Table of reflectance at 589 nm and mean nearest-neighbour distance for crystals that contain silicon

This entry collects reflectance at 589 nm and mean nearest-neighbour distance for 8 crystals that contain silicon. None of the values is measured: I calculated all of them in VASP 6.6.1 with r2SCAN.

| crystal | reflectance at 589 nm (%) | mean nearest-neighbour distance (Å) |
|---|---|---|
| W2Si (P-31m) | 50 | 2.4373 |
| CdSiAs2 (I-42d) | 41 | 2.4366 |
| MgSiAs2 (I-42d) | 31 | 2.4237 |
| IrSi (Pnma) | 36 | 2.4087 |
| ZnCuAgSiSe4 (I-4) | 27 | 2.3807 |
| ZnBeSi2As4 (I-42m) | 33 | 2.2995 |
| CaAgAuSiS4 (C2) | 21 | 2.2905 |
| ZnSiO3 (R3c) | 10 | 1.8190 |

I see a general tendency for the reflectance at 589 nm to be higher in crystals whose mean nearest-neighbour distance is larger. Compare MgSiAs2 and IrSi. Although the mean nearest-neighbour distance of MgSiAs2 (2.4237 Å) is larger than that of IrSi (2.4087 Å), the reflectance at 589 nm of MgSiAs2 (31 %) is lower than that of IrSi (36 %). Taking only the 3 crystals that contain zinc, I get a mean reflectance at 589 nm of 23 %. For the rest the mean is 36 %. The highest reflectance at 589 nm in the table belongs to W2Si (50 %), the lowest to ZnSiO3 (10 %). With mean nearest-neighbour distances of 2.4373 Å and 2.4237 Å, W2Si and MgSiAs2 are almost alike in this respect. Their reflectances at 589 nm, 50 % and 31 %, are not.

Some of these crystals exist only on paper, and calculations like these do not show whether all of them can be made.